We ran PBE+D3(BJ) calculations in GPAW 26.7.0 on 12 crystals that contain molybdenum, and what you see in the table are the resulting density and mean nearest-neighbour distance. Unlike the other values, the mean atomic mass doesn't come from a calculation. The formula fixes it.

<table>
<tr><th>crystal</th><th>structure</th><th>density (g/cm³)</th><th>mean nearest-neighbour distance (Å)</th><th>mean atomic mass (u)</th></tr>
<tr><td>HfWMo2Te8</td><td>Pm</td><td>8.831</td><td>2.750</td><td>131.3</td></tr>
<tr><td>W2Mo2Te5Se3</td><td>Pm</td><td>8.747</td><td>2.655</td><td>119.5</td></tr>
<tr><td>WMoTe2Se2</td><td>Pmn2_1</td><td>8.369</td><td>2.610</td><td>115.5</td></tr>
<tr><td>NbWMo2Se8</td><td>P3m1</td><td>7.600</td><td>2.544</td><td>91.7</td></tr>
<tr><td>NbMoSe3S</td><td>P3m1</td><td>6.419</td><td>2.515</td><td>76.3</td></tr>
<tr><td>ReMo3Se7S</td><td>P3m1</td><td>7.645</td><td>2.505</td><td>88.2</td></tr>
<tr><td>VMo3Se8</td><td>Pmm2</td><td>6.914</td><td>2.504</td><td>80.9</td></tr>
<tr><td>Nb2Mo2Se5S3</td><td>P3m1</td><td>6.174</td><td>2.497</td><td>72.4</td></tr>
<tr><td>WMoP2Cl2</td><td>P-6m2</td><td>6.711</td><td>2.494</td><td>68.8</td></tr>
<tr><td>WMoTeS3</td><td>P3m1</td><td>7.410</td><td>2.460</td><td>83.9</td></tr>
<tr><td>Ta2WMoS8</td><td>P3m1</td><td>6.874</td><td>2.435</td><td>74.8</td></tr>
<tr><td>WMoS4</td><td>P-3m1</td><td>6.517</td><td>2.403</td><td>68.0</td></tr>
</table>

Now compare mean nearest-neighbour distance with mean atomic mass: crystals with a larger mean nearest-neighbour distance mostly have a higher mean atomic mass too. If you compare NbMoSe3S with WMoTeS3, it goes against the trend. NbMoSe3S has the larger mean nearest-neighbour distance (2.515 Å against 2.460 Å), and still its mean atomic mass (76.3 u) is lower than that of WMoTeS3 (83.9 u). Likewise for WMoP2Cl2 and Ta2WMoS8: WMoP2Cl2 comes with the larger mean nearest-neighbour distance (2.494 Å versus 2.435 Å), and still the mean atomic mass of WMoP2Cl2 is lower than that of Ta2WMoS8, 68.8 u as opposed to 74.8 u. For mean nearest-neighbour distance, the two ends are HfWMo2Te8 at 2.750 Å and WMoS4 at 2.403 Å.